## Crystals of space group P6/mmm that contain iron: maximum atomic spin moment and lattice parameter a

For 11 crystals of space group P6/mmm that contain iron, the table gives the maximum atomic spin moment and lattice parameter a as calculated in GPAW at the PBE level.

| crystal | max. spin moment of an atom (μB) | a (Å) |
|---|---|---|
| ZrFe6Si6 | 1.29 | 4.901 |
| FeSn | 1.95 | 5.292 |
| NbFe6Ge6 | 1.96 | 5.031 |
| TiFe6Ge6 | 1.85 | 5.024 |
| ScFe5 | 2.02 | 4.844 |
| ScFe6Ge6 | 1.89 | 5.064 |
| Zn4FeCu | 2.35 | 4.201 |
| HfFe6Ge6 | 1.89 | 5.062 |
| ZrFe6Ge6 | 1.90 | 5.070 |
| LaFe3Sn2 | 2.31 | 5.647 |
| FeSi | 1.22 | 4.849 |

LaFe3Sn2 has the largest lattice parameter a in the table, 5.647 Å, and Zn4FeCu has the smallest lattice parameter a, 4.201 Å. The maximum atomic spin moment does not follow the lattice parameter a in any clear way here.